Results for crystals of space group Cm: density of states near the Fermi level and mean nearest-neighbour distance

The table gives density of states near the Fermi level and mean nearest-neighbour distance of 12 crystals of space group Cm. These are calculated values, obtained with PBEsol in the unnamed code. Mean atomic mass is included for reference. It is derived from the formula alone.

| crystal | mean atomic mass (u) | DOS within 0.2 eV of the Fermi level (states/eV per atom) | mean nearest-neighbour distance (Å) |
|---|---|---|---|
| AlGa3As2N2 | 51.8 | 0.056 | 2.0663 |
| SnC7 | 25.3 | 0.216 | 1.5309 |
| Ta5SbAs3 | 139.0 | 0.330 | 2.6551 |
| Ni4SiGe3 | 60.1 | 0.364 | 2.3742 |
| InAu | 155.9 | 0.368 | 2.8105 |
| PtTeSe | 133.9 | 0.376 | 2.5848 |
| Ni3Sn3Bi | 105.9 | 0.451 | 2.5920 |
| CrMoN2 | 44.0 | 0.531 | 1.9976 |
| CrWN2 | 66.0 | 0.555 | 2.0075 |
| TiTaN2 | 64.2 | 0.611 | 1.9775 |
| Ta2WMoN4 | 87.2 | 0.685 | 1.9592 |
| Ti4SiGe3 | 54.7 | 0.837 | 2.5627 |

InAu has the largest mean nearest-neighbour distance in the table, at 2.8105 Å. SnC7 has the smallest, at 1.5309 Å. In most cases, a larger mean nearest-neighbour distance goes with a higher mean atomic mass.

AlGa3As2N2 and Ta2WMoN4 do not fit. With 2.0663 Å against 1.9592 Å, AlGa3As2N2 has the larger mean nearest-neighbour distance. Its mean atomic mass, 51.8 u, is nonetheless lower than that of Ta2WMoN4, 87.2 u. A similar mean nearest-neighbour distance does not mean a similar mean atomic mass. PtTeSe and Ti4SiGe3 show 2.5848 Å and 2.5627 Å, but 133.9 u and 54.7 u.